## Table of volume per atom and density for crystals of space group P-3m1 that contain hydrogen

10 crystals of space group P-3m1 that contain hydrogen with their volume per atom and density, calculated with PBE in VASP. The mean atomic mass is not calculated but taken from the formula.

```
crystal  mean atomic mass (u)  volume per atom (Å³)  density (g/cm³)
Li3B2H                   7.24                   8.2             1.47
Al3H8                    8.09                   9.4             1.43
RuH2Cl                  34.63                  10.0             5.76
MoH6                    14.57                  10.3             2.35
Hf3H4                   77.07                  11.0            11.64
Mo3H2                   57.97                  11.1             8.69
Mo3H                    72.21                  12.5             9.59
Zr3H2                   55.14                  14.4             6.36
CaTl2H2                 90.17                  22.9             6.53
SbH                     61.38                  31.0             3.28
```

The largest volume per atom belongs to SbH at 31.0 Å³, the smallest volume per atom to Li3B2H at 8.2 Å³. Mostly, a crystal with a larger volume per atom also has a higher mean atomic mass. An exception is Zr3H2: its volume per atom is larger than that of Hf3H4 (14.4 Å³ against 11.0 Å³), yet its mean atomic mass is lower (55.14 u against 77.07 u).